For 9 crystals that contain tellurium, the effective hole mass and minimum direct gap were calculated with LDA in SIESTA, and the results are collected in the following table. All calculations were performed on structures that had been relaxed with PBE beforehand.

| crystal | hole mass (mₑ) | minimum direct gap (eV) |
|---|---|---|
| Mg2Zn2TeSe3 (P3m1) | 0.4 | 0.601 |
| MgPb4Te2Se3 (Cm) | 0.2 | 0.915 |
| NaLiAg2Te2 (P-3m1) | 0.1 | 0.419 |
| LiAuTe (Fddd) | 0.6 | 1.669 |
| Sc2GeTe2S2 (I-4m2) | 0.3 | 0.521 |
| Pb8Te3Se4S (P3m1) | 0.8 | 0.937 |
| ZnCd4Te5 (Imm2) | 0.1 | 0.490 |
| NaLiCu2Te2 (P-3m1) | 0.2 | 0.741 |
| Mg2Cd3HgTe6 (Cm) | 0.2 | 0.696 |

Of the crystals listed, 3 contain selenium. Their mean effective hole mass is 0.5 mₑ, against 0.2 mₑ for the others. The effective hole mass tends to be larger where the minimum direct gap is larger. An exception is provided by MgPb4Te2Se3 and Mg2Zn2TeSe3. The minimum direct gap is larger for MgPb4Te2Se3, at 0.915 eV compared with 0.601 eV, yet the effective hole mass of MgPb4Te2Se3 is smaller, at 0.2 mₑ compared with 0.4 mₑ.